**Results for crystals of space group I-4: bulk modulus, Young's modulus, mean nearest-neighbour distance and transverse speed of sound**

The bulk modulus, Young's modulus, mean nearest-neighbour distance and transverse speed of sound of 13 crystals of space group I-4 were computed with PET-OMAD-S. UPET 0.3.1 was used for all runs, and the table shows the results.

```
crystal     bulk modulus (GPa)  Young's modulus (GPa)  mean nearest-neighbour distance (Å)  transverse speed of sound (km/s)
MgIn2GeN4               141.04                  168.7                                1.975                               3.3
Sr2WMoO8                 69.49                   82.4                                1.915                               2.4
AlGaCu2Se4               68.56                   71.4                                2.395                               2.3
Mg2VGaP4                 67.57                   47.3                                2.340                               2.5
ZrZnCu2Se4               66.92                   41.8                                2.420                               1.6
Si2Ge4SnPb               58.72                   73.5                                2.475                               2.3
AlGaCu2Te4               54.41                   57.8                                2.575                               2.0
ZnAl2Se4                 41.20                   66.0                                2.413                               2.5
Ga2CdS4                  39.83                   56.8                                2.319                               2.4
LiGa2AgTe4               36.20                   40.2                                2.655                               1.7
BeSO4                    31.98                   78.6                                1.504                               3.8
Li2GaInTe4               26.90                   30.8                                2.673                               1.6
NaGaSnS4                 19.99                   19.7                                2.371                               1.5
```

As a tendency, the mean nearest-neighbour distance is smaller in crystals whose transverse speed of sound is higher. Si2Ge4SnPb and NaGaSnS4 go against this. Si2Ge4SnPb has a higher transverse speed of sound (2.3 km/s against 1.5 km/s), yet its mean nearest-neighbour distance is larger (2.475 Å against 2.371 Å). Of all crystals in the table, Li2GaInTe4 has the largest mean nearest-neighbour distance and BeSO4 the smallest.